# Work function and density of states near the Fermi level of sheets that contain tantalum

Each row of the table belongs to one of 9 sheets that contain tantalum and shows its work function and density of states near the Fermi level, as CP2K 2026.2 calculates them with PBE. We use crystal structures that PBE+D3(BJ) relaxed beforehand.

```
crystal            form  work function (eV)  DOS within 0.2 eV of the Fermi level (states/eV per atom)
Ta2PdS6        2 layers                5.45                                                        0.1
Ta2CS2     single layer                5.45                                                        0.3
TaBiSe4    single layer                5.50                                                        0.3
TaWS4      single layer                5.80                                                        0.4
TiTaSe2S2      2 layers                5.20                                                        0.4
TaVTe4         2 layers                4.41                                                        0.5
HfTaTe2S2      2 layers                4.66                                                        0.5
TaMoSe4        2 layers                5.42                                                        0.6
TaTe2          5 layers                4.38                                                        0.8
```

The smallest work function belongs to TaTe2 (4.38 eV), the largest work function to TaWS4 (5.80 eV). As a rule, the density of states near the Fermi level is lower where the work function is larger. TaWS4 runs against this tendency: its work function is larger than that of Ta2PdS6 (5.80 eV against 5.45 eV), yet its density of states near the Fermi level is higher (0.4 states/eV per atom against 0.1 states/eV per atom). A similar work function, 5.45 eV for Ta2CS2 and 5.42 eV for TaMoSe4, does not bring a similar density of states near the Fermi level. The values are 0.3 states/eV per atom and 0.6 states/eV per atom.